For 8 films that contain scandium I ran PBE calculations in ABINIT. The table shows the resulting minimum direct gap, ionisation energy and surface energy.

```
crystal            crystal structure    film  minimum direct gap (eV)  ionisation energy (eV)  surface energy (J/m²)
Sc2GeTe3Se(010)                 Imm2   8.8 Å                    0.778                   4.622                   0.29
ScAl2P3(11-20)                 P-6m2   3.6 Å                    0.582                   5.150                   0.59
CaSc2CO2(100)                 I4/mmm   3.9 Å                    0.534                   2.386                   0.81
Sc2AlIn2N5(010)                 Imm2   9.1 Å                    1.270                   4.094                   0.86
Sc2AlN3(001)                  I4/mmm  19.6 Å                    0.168                   3.119                   0.89
ScN(001)                   rock salt   4.5 Å                    0.525                   3.355                   1.16
ScTaPd2Sn2(11-20)                R3m   4.5 Å                    0.325                   4.137                   1.37
Sc2InN3(10-10)                 P-3m1   8.5 Å                    0.359                   3.751                   2.61
```

Of all the entries, Sc2AlIn2N5(010) comes out with the largest minimum direct gap (1.270 eV), while the smallest minimum direct gap belongs to Sc2AlN3(001) (0.168 eV). Crystals with a higher surface energy mostly have a smaller minimum direct gap, though not in every case. It doesn't hold for every pair. For Sc2AlIn2N5(010) I get a surface energy of 0.86 J/m² and a minimum direct gap of 1.270 eV, for ScAl2P3(11-20) a surface energy of 0.59 J/m² and a minimum direct gap of 0.582 eV, so Sc2AlIn2N5(010) has the higher surface energy but its minimum direct gap is larger.